Quantum ESPRESSO calculations with PBEsol give the Grüneisen parameter, entropy at 298 K, elastic constant C13 and transverse speed of sound of the 7 crystals that contain molybdenum listed here.

```
crystal           Grüneisen parameter at 300 K  entropy at 298 K (J/(K·mol of atoms))  C13 (GPa)  transverse speed of sound (km/s)
MoC (WC type)                             1.46                                  13.07      180.2                              5.42
Al5Mo (P6_322)                            1.63                                  23.00       60.4                              4.88
TaMo3 (P4/mmm)                            1.57                                  29.39      163.7                              3.08
WMo (P4/nmm)                              1.67                                  30.67      194.9                              3.07
MoSb (WC type)                            1.22                                  32.44      145.1                              2.92
PtWMo2 (P4/mmm)                           2.33                                  35.55      250.9                              2.90
TaNbMo2 (P4/mmm)                          1.64                                  30.45      155.0                              2.79
```

Transverse speed of sound and entropy at 298 K tend to move in opposite directions across the table. The trend does not hold for MoSb and TaNbMo2: with a higher transverse speed of sound (2.92 km/s against 2.79 km/s), MoSb has a higher entropy at 298 K (32.44 J/(K·mol of atoms) against 30.45 J/(K·mol of atoms)). The entropy at 298 K ranges from 13.07 J/(K·mol of atoms) for MoC to 35.55 J/(K·mol of atoms) for PtWMo2.